# Calculated density, lattice parameter a and formation energy for crystals of space group P3m1 that contain carbon

WC calculations in SIESTA 5.4.2 supplied the density, lattice parameter a and formation energy of the 6 crystals of space group P3m1 that contain carbon in the following table. The mean atomic mass is fixed by the composition and is not an outcome of the calculations.

| crystal | density (g/cm³) | a (Å) | formation energy (eV/atom) | mean atomic mass (u) |
|---|---|---|---|---|
| Si2Ge2SnC | 4.6 | 3.8010 | 0.370 | 55.4 |
| ZrSiC2 | 4.5 | 3.3806 | −0.046 | 35.8 |
| HfSiC2 | 7.3 | 3.3687 | −0.101 | 57.6 |
| TiSiC2 | 3.6 | 3.2527 | −0.141 | 25.0 |
| SiC | 3.2 | 3.0950 | −0.259 | 20.0 |
| Hf3Ti3C4 | 8.8 | 3.1754 | −0.790 | 72.7 |

Sorting the table by lattice parameter a shows the formation energy increasing for the most part. A departure from this is found for Hf3Ti3C4 and SiC. Although the lattice parameter a of Hf3Ti3C4 is larger (3.1754 Å versus 3.0950 Å), its formation energy is lower (−0.790 eV/atom versus −0.259 eV/atom).

Substituting one element down its group changes the formation energy irregularly: TiSiC2 −0.141 eV/atom, ZrSiC2 −0.046 eV/atom, HfSiC2 −0.101 eV/atom. The formation energy ranges from −0.790 eV/atom for Hf3Ti3C4 to 0.370 eV/atom for Si2Ge2SnC.